Below are the volume per atom and maximum zone-centre phonon frequency without LO shift of 6 crystals that contain aluminium. All values come from HSE03 calculations run in the unnamed plane-wave code.

| crystal | structure | volume per atom (Å³) | max. phonon at Γ, no LO shift (cm⁻¹) |
|---|---|---|---|
| AlPt | CsCl type | 14.42 | 215.9 |
| MnAlNi2 | Heusler | 12.51 | 302.9 |
| Al3Ni2Ru | P-3m1 | 12.28 | 363.6 |
| AlWO4 | Cmmm | 9.86 | 901.0 |
| AlNi | CsCl type | 11.77 | 290.5 |
| Al3Ni2Rh | P-3m1 | 12.34 | 346.1 |

Crystals with a larger volume per atom tend to have a lower maximum zone-centre phonon frequency without LO shift, though not without exception. The tendency does not hold for Al3Ni2Rh and AlNi. Although Al3Ni2Rh has a larger volume per atom (12.34 Å³ against 11.77 Å³), its maximum zone-centre phonon frequency without LO shift is higher (346.1 cm⁻¹ against 290.5 cm⁻¹).